### Calculated bulk modulus, band gap and Young's modulus for crystals that contain calcium

The values in the following table are the bulk modulus, band gap and Young's modulus of 9 crystals that contain calcium. I obtained them from PBEsol calculations carried out in the unnamed code.

```
crystal              bulk modulus (GPa)  band gap (eV)  Young's modulus (GPa)
CaLa2Se4 (I-42d)                   63.7           1.63                   89.1
CaMg2ZnCd2Se6 (Cm)                 47.4           1.45                   31.6
Ca2Mg4Te3S3 (C2/m)                 43.2           1.40                   66.9
Ca2In2O5 (Pmm2)                    92.7           1.29                   86.8
CaMg5N4 (C2)                      105.9           1.09                  159.0
Ca2PtO4 (Pbam)                    128.2           0.99                  154.1
SrCaZn4P4 (C2/m)                   72.7           0.71                  114.3
CaPd5 (P6/mmm)                    137.7           0.00                  159.3
CaGe3Se2S2 (P4/mmm)                65.4           0.00                  101.5
```

The 3 crystals that contain magnesium have a mean band gap of 1.31 eV. The others average 0.77 eV. A larger band gap mostly goes with a lower Young's modulus in this table.

Compare CaMg5N4 and CaGe3Se2S2. Although the band gap of CaMg5N4 (1.09 eV) is larger than that of CaGe3Se2S2 (0.00 eV), the Young's modulus of CaMg5N4 (159.0 GPa) is higher than that of CaGe3Se2S2 (101.5 GPa). I also find the tendency broken by CaLa2Se4 and Ca2Mg4Te3S3. The band gap of CaLa2Se4 is larger, 1.63 eV compared with 1.40 eV for Ca2Mg4Te3S3, but its Young's modulus is higher, at 89.1 GPa against 66.9 GPa.